# Bulk modulus and elastic constant C13 in a set of crystals that contain nitrogen

This brief collects calculated values of bulk modulus and elastic constant C13 for 13 crystals that contain nitrogen. All calculations were done with SevenNet-0 in SevenNet.

```
crystal     structure  bulk modulus (GPa)  C13 (GPa)
Sc2GaInN4      P4/mmm                 203        139
TaNbN2          P-6m2                 327        217
ZrMoN2         P4/nmm                 241        156
YScN2          P4/nmm                 181        109
Sr2NF            R-3m                  56         33
Zr3Ge3N8           R3                 144        140
WMo2N        P6_3/mmc                 270        215
Zr2CN          P4/mmm                 240        126
AlGa3In2N6       P3m1                 162         99
B2PN            I-42d                 170        118
AlWN2            P3m1                 181        137
Nb4CN2         I4/mmm                 231        156
TaN            I4_1md                 336        217
```

Crystals with a higher bulk modulus tend to have a higher elastic constant C13 as well. Compare YScN2 with Zr3Ge3N8: the bulk modulus is 181 GPa for YScN2 and 144 GPa for Zr3Ge3N8, so YScN2 has the higher bulk modulus. Its elastic constant C13, however, is lower, 109 GPa against 140 GPa. At 336 GPa, the bulk modulus of TaN is the highest in the set. At the other end is Sr2NF, with 56 GPa.